Using VASP 6.6.1 with AM05, we calculated the band gap and mean nearest-neighbour distance for 11 crystals of space group Cm that contain tin. The table shows what came out.

```json
[
  {"crystal": "Sc2Sn2Se5", "band gap (eV)": 0.5, "mean nearest-neighbour distance (Å)": 2.70},
  {"crystal": "HfSn3Se2S6", "band gap (eV)": 0.4, "mean nearest-neighbour distance (Å)": 2.57},
  {"crystal": "Si10GeSn", "band gap (eV)": 0.4, "mean nearest-neighbour distance (Å)": 2.37},
  {"crystal": "Ge3SnTe4", "band gap (eV)": 0.3, "mean nearest-neighbour distance (Å)": 2.87},
  {"crystal": "TiSn3Se2S6", "band gap (eV)": 0.2, "mean nearest-neighbour distance (Å)": 2.50},
  {"crystal": "SnPb2SeS2", "band gap (eV)": 0.2, "mean nearest-neighbour distance (Å)": 2.88},
  {"crystal": "SiSn", "band gap (eV)": 0.0, "mean nearest-neighbour distance (Å)": 2.49},
  {"crystal": "SnGeSiC", "band gap (eV)": 0.0, "mean nearest-neighbour distance (Å)": 2.09},
  {"crystal": "Sn2Bi2Se5", "band gap (eV)": 0.0, "mean nearest-neighbour distance (Å)": 2.82},
  {"crystal": "Sn2Sb2Se5", "band gap (eV)": 0.0, "mean nearest-neighbour distance (Å)": 2.76},
  {"crystal": "Si5Ge3Sn4", "band gap (eV)": 0.0, "mean nearest-neighbour distance (Å)": 2.45}
]
```

Of the crystals in the table, SnPb2SeS2 has the largest mean nearest-neighbour distance, at 2.88 Å, and SnGeSiC has the smallest mean nearest-neighbour distance, at 2.09 Å. Knowing the band gap of a crystal here tells us little about its mean nearest-neighbour distance. With AM05, calculated band gaps tend to come out smaller than the measured values. Calculations of this kind do not show whether all of these crystals can actually be made, and some of them exist only on paper.